## Table of band gaps for crystals that contain calcium

The table below gives the band gaps of 17 crystals that contain calcium, which I calculated with mBJ in VASP 6.6.1. The crystal structures were relaxed beforehand with r2SCAN. The mean atomic mass is not a calculated result but follows directly from the formula.

\begin{tabular}{lrrr}
\hline
crystal & structure & band gap (eV) & mean atomic mass (u) \\
\hline
CaMgNi4O8 & I-4 & 1.135 & 31 \\
CaZn2P2 & P-3m1 & 1.466 & 47 \\
CaAu2SiS4 & I222 & 1.794 & 74 \\
Ca4As2O & I4/mmm & 1.818 & 47 \\
CaMgHN & I-4m2 & 2.377 & 20 \\
CaH2 & fluorite & 2.783 & 14 \\
SrCaPt2O6 & P-6m2 & 2.824 & 61 \\
CaCr4CoO8 & F-43m & 2.874 & 31 \\
SrCa2Se3 & P-3m1 & 2.955 & 67 \\
BaCaTi2O6 & Amm2 & 3.002 & 37 \\
CaSn2PbO6 & P4/mmm & 3.046 & 58 \\
Ca2ScTaO6 & P4/mmm & 3.245 & 40 \\
Ca3WO6 & Fm-3m & 3.947 & 40 \\
BaCaZr2O6 & P4/mmm & 4.217 & 46 \\
CaZr2PbO6 & Pmm2 & 4.347 & 53 \\
CaHfAl2O6 & I-42m & 4.736 & 37 \\
CaHf2O5 & Cmcm & 6.449 & 60 \\
\hline
\end{tabular}

The mean atomic mass and the band gap do not follow each other in any clear way here. I find the largest value of band gap for CaHf2O5, 6.449 eV, and the smallest for CaMgNi4O8, 1.135 eV. I find a mean band gap of 3.470 eV for the 12 crystals that contain oxygen and of 2.275 eV for the remainder. The calculations do not establish that each of these crystals can be made, and some of them are purely hypothetical.